Results for crystals that contain selenium: formation energies

Using VASP with PBE+D3(BJ), I calculated the formation energies of 12 crystals that contain selenium, and these are the values. I list the mean atomic mass for reference. It comes from the formula, not from the calculations.

```json
[
  {"crystal": "NiPtSe2 (R3m)", "formation energy (eV/atom)": -0.2097, "mean atomic mass (u)": 102.93},
  {"crystal": "InSb3Te4Se2 (R3m)", "formation energy (eV/atom)": -0.2103, "mean atomic mass (u)": 114.84},
  {"crystal": "InSb3Te3Se3 (Pm)", "formation energy (eV/atom)": -0.2278, "mean atomic mass (u)": 109.98},
  {"crystal": "Sb2Se3 (C2/m)", "formation energy (eV/atom)": -0.2401, "mean atomic mass (u)": 96.09},
  {"crystal": "MoSnTe2Se2 (P-6m2)", "formation energy (eV/atom)": -0.2789, "mean atomic mass (u)": 104.63},
  {"crystal": "Re2SeS3 (Pm)", "formation energy (eV/atom)": -0.4028, "mean atomic mass (u)": 91.26},
  {"crystal": "NbPtSe2S2 (P2/m)", "formation energy (eV/atom)": -0.5435, "mean atomic mass (u)": 85.01},
  {"crystal": "Ta2Mo2TeSe7 (Pm)", "formation energy (eV/atom)": -0.6564, "mean atomic mass (u)": 102.85},
  {"crystal": "NbMo3Se5S3 (Pm)", "formation energy (eV/atom)": -0.8347, "mean atomic mass (u)": 72.65},
  {"crystal": "Ta3NbSe4S4 (P3m1)", "formation energy (eV/atom)": -0.9777, "mean atomic mass (u)": 89.99},
  {"crystal": "TiVSe2S2 (P2/m)", "formation energy (eV/atom)": -1.0390, "mean atomic mass (u)": 53.48},
  {"crystal": "Hf3SnSe5S3 (P3m1)", "formation energy (eV/atom)": -1.2208, "mean atomic mass (u)": 95.43}
]
```

At the top of the range in formation energy is NiPtSe2 with -0.2097 eV/atom, at the bottom Hf3SnSe5S3 with -1.2208 eV/atom. The formation energy and the mean atomic mass tend to go together: a higher formation energy mostly comes with a higher mean atomic mass. NbPtSe2S2 and Hf3SnSe5S3 go against this. NbPtSe2S2 has the higher formation energy of the two (-0.5435 eV/atom against -1.2208 eV/atom), but its mean atomic mass of 85.01 u is lower than the 95.43 u of Hf3SnSe5S3. NiPtSe2 likewise does not follow the tendency when compared with InSb3Te3Se3. Its formation energy is higher (-0.2097 eV/atom versus -0.2278 eV/atom), but its mean atomic mass is lower (102.93 u versus 109.98 u). For the 6 crystals that contain sulfur, the formation energy averages -0.8364 eV/atom, while the others average -0.3039 eV/atom.